# Calculated density and mean nearest-neighbour distance of crystals that contain molybdenum

Using GFN1-xTB as implemented in tblite, the density and mean nearest-neighbour distance of 10 crystals that contain molybdenum were calculated. The results are shown below. The mean atomic mass follows from the formula, so it is not a calculated result.

```
crystal    structure  density (g/cm³)  mean nearest-neighbour distance (Å)  mean atomic mass (u)
Ru11Mo           R32           11.528                                2.681                 100.6
TlMo6Se8         R-3            6.802                                2.674                  94.1
MoSe2            R3m            6.962                                2.592                  84.6
WMo3TeS7        P3m1            6.446                                2.466                  68.6
WMoSeS3         P3m1            7.101                                2.453                  75.8
NbMoS4         P-6m2            5.150                                2.445                  52.8
TaNbMo2S8       Imm2            5.817                                2.442                  60.2
MoSe3           Cmcm            5.914                                2.390                  83.2
TiMoS4          Cmmm            3.969                                2.381                  45.3
ZrMoS5            Pm            3.273                                2.322                  49.6
```

Of all entries, ZrMoS5 has the smallest mean nearest-neighbour distance at 2.322 Å, and Ru11Mo the largest at 2.681 Å. In general, the density tends to be higher where the mean nearest-neighbour distance is larger, though not in every case. For TlMo6Se8 (mean nearest-neighbour distance 2.674 Å, density 6.802 g/cm³) and WMoSeS3 (mean nearest-neighbour distance 2.453 Å, density 7.101 g/cm³), the tendency fails: the larger mean nearest-neighbour distance belongs to TlMo6Se8, yet its density is lower. NbMoS4 and MoSe3 form a further exception. The mean nearest-neighbour distance of NbMoS4 is larger (2.445 Å versus 2.390 Å), while its density (5.150 g/cm³) is lower than that of MoSe3 (5.914 g/cm³). Although their mean nearest-neighbour distances are close (2.681 Å for Ru11Mo, 2.674 Å for TlMo6Se8), the densities of Ru11Mo and TlMo6Se8 differ clearly: 11.528 g/cm³ against 6.802 g/cm³.